PBEsol calculations performed in VASP provide the density of states near the Fermi level and maximum shift of a host atom of the 14 point defects in crystals that contain hafnium collected here.

| crystal | crystal structure | defect | DOS within 0.4 eV of the Fermi level (states/eV per atom) | max. shift of a host atom (Å) |
|---|---|---|---|---|
| HfCo4Mo | F-43m | Mo-on-Co antisite, cell of 24 atoms | 1.444 | 0.120 |
| Hf | fcc | Hf vacancy, cell of 26 atoms | 1.330 | 0.052 |
| Zr3Hf2Pb | P-6m2 | Pb vacancy, cell of 23 atoms | 1.015 | 0.464 |
| HfNi2PdGe2 | P4mm | Ni-on-Hf antisite, cell of 24 atoms | 0.713 | 0.185 |
| Hf2S | P6_3/mmc | S vacancy, cell of 23 atoms | 0.482 | 0.086 |
| Hf2GaSb3 | P-4m2 | Sb-on-Hf antisite, cell of 24 atoms | 0.398 | 0.229 |
| ZrHf4N5 | R3m | Hf vacancy (site 2 of 4), cell of 29 atoms | 0.312 | 0.269 |
| HfAl3 | I4/mmm | Hf vacancy, cell of 31 atoms | 0.303 | 0.122 |
| ZrHf3CN3 | Pmm2 | N vacancy (site 2 of 3), cell of 31 atoms | 0.296 | 0.087 |
| HfNb3N4 | P-6m2 | O interstitial, cell of 33 atoms | 0.276 | 0.107 |
| Zr4Hf2CN5 | P3m1 | Zr vacancy (site 4 of 4), cell of 35 atoms | 0.264 | 0.098 |
| HfC | rock salt | C interstitial, cell of 33 atoms | 0.158 | 0.325 |
| Hf2CN | R-3m | Hf vacancy, cell of 27 atoms | 0.156 | 0.131 |
| ZrHfAl4C5 | R3m | C vacancy (site 1 of 5), cell of 32 atoms | 0.156 | 0.155 |

The maximum shift of a host atom shows no systematic dependence on the density of states near the Fermi level for these crystals.